### Crystals that contain titanium, computed product of resistivity and mean free path, bulk modulus and electron–phonon coupling constant

This table covers 6 crystals that contain titanium. The columns give product of resistivity and mean free path, bulk modulus and electron–phonon coupling constant, calculated with r2SCAN in the unnamed plane-wave code.

| crystal | structure | resistivity × mean free path (×10⁻¹⁶ Ω m²) | bulk modulus (GPa) | electron–phonon coupling λ |
|---|---|---|---|---|
| TiTaAlMo | P4mm | 20.638 | 168.0 | 0.31 |
| TiAl2Cu | P4/mmm | 13.086 | 127.2 | 0.34 |
| TiWGe2 | P4mm | 11.761 | 168.6 | 0.42 |
| TiN | rock salt | 6.016 | 297.0 | 0.76 |
| TiTaRu2 | P4/mmm | 10.831 | 250.2 | 0.76 |
| TiNiWMo | F-43m | 7.032 | 227.4 | 0.90 |

TiN has the highest bulk modulus in the table, 297.0 GPa. The lowest bulk modulus belongs to TiAl2Cu, with 127.2 GPa. Crystals with a larger product of resistivity and mean free path mostly have a lower bulk modulus. TiTaAlMo and TiAl2Cu break the trend. The product of resistivity and mean free path is larger for TiTaAlMo (20.638 ×10⁻¹⁶ Ω m²) than for TiAl2Cu (13.086 ×10⁻¹⁶ Ω m²). The bulk modulus is higher for TiTaAlMo (168.0 GPa) than for TiAl2Cu (127.2 GPa).